A table of minimum direct gaps for crystals that contain barium

This table summarizes minimum direct gaps of 6 crystals that contain barium, as computed at the PBEsol level with ABINIT 10.8.3. All structures had previously been relaxed at the LDA level. The formula alone determines the mean atomic mass listed in the table.

\begin{tabular}{lrr}
\hline
crystal & minimum direct gap (eV) & mean atomic mass (u) \\
\hline
Ba2ScGaO4F2 (I4/mmm) & 3.471 & 49.1 \\
Ba2ZrTiO6 (P4/mmm) & 2.027 & 51.0 \\
BaSrZr2O6 (Fm-3m) & 3.255 & 50.3 \\
BaTiO3 (Amm2) & 2.253 & 46.6 \\
Ba2TaSbO6 (Fm-3m) & 1.597 & 67.3 \\
BaCaCl2F2 (P4mm) & 4.881 & 47.7 \\
\hline
\end{tabular}

In general, minimum direct gap falls as mean atomic mass rises in this set. This does not hold for Ba2ScGaO4F2 and BaTiO3: Ba2ScGaO4F2 has the higher mean atomic mass (49.1 u against 46.6 u), but its minimum direct gap is larger (3.471 eV against 2.253 eV). We find the smallest minimum direct gap for Ba2TaSbO6, 1.597 eV, and the largest for BaCaCl2F2, 4.881 eV.